# Minimum direct gap, elastic constant C13 and elastic constant C11 of crystals of space group P-3m1

The table below lists the minimum direct gap, elastic constant C13 and elastic constant C11 of 8 crystals of space group P-3m1, all calculated with rVV10 in the unnamed code.

```
crystal    minimum direct gap (eV)  C13 (GPa)  C11 (GPa)
Sc2Ge2Se5                      0.8      22.01      94.02
PtSn3S8                        1.2      19.90     132.86
ZrSn3Se8                       0.7      17.39      96.21
MgH2O2                         4.2      15.77     160.57
CdGe2I6                        1.9      11.05      39.66
CdGe2Br6                       2.1      12.54      44.82
CdGe2Cl6                       2.6      14.15      49.81
NiPtO4                         0.5      31.52     296.53
```

The minimum direct gap is largest for MgH2O2, at 4.2 eV, and smallest for NiPtO4, at 0.5 eV. On the whole, a higher elastic constant C13 goes along with a smaller minimum direct gap in this set. One pair that goes against the trend is MgH2O2 and CdGe2I6. The elastic constant C13 is 15.77 GPa for MgH2O2 and 11.05 GPa for CdGe2I6, while the minimum direct gap is 4.2 eV and 1.9 eV, so the minimum direct gap of MgH2O2 is larger despite its higher elastic constant C13. The series CdGe2Cl6 2.6 eV, CdGe2Br6 2.1 eV, CdGe2I6 1.9 eV changes only one element, moving down a group, and the minimum direct gap decreases each time.